Each row gives distance to the site's neighbours and change in volume per atom for one of 9 indium-doped crystals. The values come from PBE calculations in the unnamed code.

```
crystal	crystal structure	defect	mean distance to neighbours (Å)	change in volume (%)
SiC	R3m	In-doped, cell of 40 atoms	2.137	2.5
HgS	wurtzite	In-doped, cell of 36 atoms	2.532	0.8
PbSbClO2	Cmcm	In-doped, cell of 30 atoms	2.346	-0.9
ZnCdO2	P3m1	In-doped, cell of 48 atoms	2.102	0.4
SiSn	R3m	In-doped, cell of 30 atoms	2.781	1.7
CdS	wurtzite	In-doped, cell of 36 atoms	2.558	1.1
ZnCd5SeS5	P3m1	In-doped, cell of 48 atoms	2.585	0.8
AuIrMo6	Pm-3	In-doped, cell of 32 atoms	2.842	0.4
Li2MgBi	P4/mmm	In-doped, cell of 32 atoms	3.106	-0.6
```

The distance to the site's neighbours ranges from 2.102 Å for In-doped ZnCdO2 to 3.106 Å for In-doped Li2MgBi. No clear link between the change in volume per atom and the distance to the site's neighbours is seen here.